Worked example: band gap, volume per atom, density and formation energy for crystals of space group Cm

Each row of the table is one of 12 crystals of space group Cm. The columns give band gap, volume per atom, density and formation energy, calculated with LDA and the program GPAW 26.7.0.

| crystal | band gap (eV) | volume per atom (Å³) | density (g/cm³) | formation energy (eV/atom) |
|---|---|---|---|---|
| Al3Ga5Sb4As4 | 0.00 | 25.047 | 5.04 | -0.2198 |
| TaNbWAsP2 | 0.00 | 15.324 | 10.74 | -0.7489 |
| AlIn3B2As6 | 0.00 | 21.260 | 5.48 | 0.0569 |
| AlGaIn2B2As6 | 0.16 | 20.357 | 5.42 | -0.0529 |
| AlGa3In2As6 | 0.23 | 23.890 | 5.30 | -0.2894 |
| Al3Ga2SbAs2P2 | 0.82 | 22.423 | 4.10 | -0.3693 |
| Zn3Al3As2PS3 | 1.43 | 20.024 | 3.83 | -0.7089 |
| Be2TeSe | 1.92 | 18.843 | 4.95 | -0.5700 |
| Be6TeSe5 | 2.14 | 17.252 | 4.62 | -0.7308 |
| In2SiGeO7 | 2.60 | 12.067 | 5.53 | -2.2314 |
| Li4SiGeO6 | 4.20 | 10.006 | 3.10 | -2.4846 |
| Sc4ZrHfSi2O14 | 4.63 | 12.529 | 4.40 | -3.6008 |

Look at the column for the volume per atom. Its largest entry, 25.047 Å³, is that of Al3Ga5Sb4As4. Its smallest entry, 10.006 Å³, is that of Li4SiGeO6. There is a general trend between the volume per atom and the formation energy. It is not strict, but a larger volume per atom mostly means a higher formation energy. An exception to the trend: Al3Ga5Sb4As4 has a larger volume per atom than AlIn3B2As6 (25.047 Å³ against 21.260 Å³), but a lower formation energy (-0.2198 eV/atom against 0.0569 eV/atom). Next, compare AlGa3In2As6 with AlGaIn2B2As6. This comparison also goes against the tendency. The volume per atom is 23.890 Å³ for AlGa3In2As6 and 20.357 Å³ for AlGaIn2B2As6, so the volume per atom of AlGa3In2As6 is larger. The formation energy is -0.2894 eV/atom for AlGa3In2As6 and -0.0529 eV/atom for AlGaIn2B2As6. Thus the formation energy of AlGa3In2As6 is lower than that of AlGaIn2B2As6. We now average the volume per atom over two groups. For the 3 crystals that contain silicon, the mean is 11.534 Å³. For all others it is 20.491 Å³.